Using MACE 0.3.16 at the MACE-MPA-0 level, the maximum zone-centre phonon frequency without LO shift and minimum optical phonon frequency were worked out for 10 crystals of space group R3m, as the table shows.

```
crystal	max. phonon at Γ, no LO shift (cm⁻¹)	min. optical phonon at Γ (cm⁻¹)
Fe3GeSn	225.5	78
ScAlIn2N4	633.1	90
HfTiNb2Si4	354.3	90
TiTaNb2Co8	336.7	72
GdGa3B3	947.5	40
Mg2SeS	315.6	70
ZnHgAsBr	217.8	-45
GaAlAs2	330.5	71
AlGa7P6N2	571.7	39
HfTiPb2O6	765.7	-31
```

The maximum zone-centre phonon frequency without LO shift ranged from 217.8 cm⁻¹ for ZnHgAsBr to 947.5 cm⁻¹ for GdGa3B3. No clear link between the maximum zone-centre phonon frequency without LO shift and the minimum optical phonon frequency emerged from these values.

In the table of phonon frequencies, a negative value stood for an imaginary frequency, which meant that the structure was not stable in this form.